Calculated product of resistivity and mean free path, elastic constant C33, basal-plane Drude plasma energy and lattice parameter a for crystals with the hcp structure

Below are 13 crystals with the hcp structure. For each, the table gives product of resistivity and mean free path, elastic constant C33, basal-plane Drude plasma energy and lattice parameter a, calculated with PBEsol in VASP.

```
crystal  resistivity × mean free path (×10⁻¹⁶ Ω m²)  C33 (GPa)  basal-plane Drude plasma energy (eV)   a (Å)
Fe                                              4.1      664.9                                 6.679  2.4272
Co                                              6.0      464.5                                 6.111  2.4545
Pd                                              4.1      301.5                                 6.608  2.7184
Tc                                              4.8      590.2                                 7.735  2.7223
Ir                                              3.9      668.9                                 8.626  2.7225
Os                                              5.5      891.8                                 8.060  2.7296
Re                                              5.8      717.8                                 7.101  2.7508
Ti                                             11.4      199.1                                 3.909  2.8962
Zr                                             12.5      172.5                                 3.966  3.1846
Sc                                              8.7      106.2                                 3.210  3.2778
Pb                                              8.4       61.0                                 8.711  3.4420
Y                                               9.8       83.8                                 3.525  3.5936
K                                              21.7        7.4                                 4.229  4.6079
```

Compare the two ends. Os shows the highest elastic constant C33, 891.8 GPa. K shows the lowest elastic constant C33, 7.4 GPa. As a rule, a higher elastic constant C33 goes with a smaller product of resistivity and mean free path. Some crystals may not follow it. Not every crystal fits. Re has a higher elastic constant C33 than Pd (717.8 GPa against 301.5 GPa), but a larger product of resistivity and mean free path (5.8 ×10⁻¹⁶ Ω m² against 4.1 ×10⁻¹⁶ Ω m²).